We consider 8 crystals of space group P4_2/mnm that contain oxygen. Their lattice parameter c and elastic constant C11 were computed in GPAW at the PBEsol level and are listed below.

```
crystal  c (Å)  C11 (GPa)
SiO2     2.693      416.4
GeO2     2.893      301.7
HfO2     3.215      279.4
TiO2     2.947      278.0
ZrO2     3.233      255.2
SnO2     3.206      233.1
ZnO      3.243      153.8
CdO      3.624       93.2
```

The elastic constant C11 and the lattice parameter c tend to move in opposite directions. Where the elastic constant C11 is higher, the lattice parameter c is mostly smaller. Not every pair follows this. HfO2 has an elastic constant C11 of 279.4 GPa, and TiO2 one of 278.0 GPa. The lattice parameter c of HfO2 is larger, however, at 3.215 Å compared with 2.947 Å. In the series SiO2 416.4 GPa, GeO2 301.7 GPa, SnO2 233.1 GPa, one element is replaced by the next one down its group. With each step, the elastic constant C11 decreases. At the top of the range lies SiO2, with an elastic constant C11 of 416.4 GPa. At the bottom lies CdO, with 93.2 GPa.